For a first look at crystals of space group I4_1/a, the table shows the volume per atom and band gap of 11 of them, as calculated with PBE in the unnamed code.

```
crystal  volume per atom (Å³)  band gap (eV)
SrMoO4                   15.2          3.717
HfGeO4                   10.6          4.074
ZrGeO4                   10.8          3.794
ZrSnO4                   11.8          3.072
HfNbO4                   11.3          0.000
NaReO4                   15.0          3.798
HfSnO4                   11.7          2.905
ZrHfO4                   11.5          4.308
ZrTiO4                   11.0          3.184
SrWO4                    15.2          4.448
NbO2                     11.9          0.248
```

The largest band gap belongs to SrWO4 (4.448 eV), and the smallest to HfNbO4 (0.000 eV). Knowing the volume per atom of a crystal here does not tell you much about its band gap. ZrSnO4 and NbO2 have nearly the same volume per atom (11.8 Å³ and 11.9 Å³), but clearly different values of the band gap: 3.072 eV and 0.248 eV. Keep in mind that band gaps calculated with PBE are usually smaller than measured ones.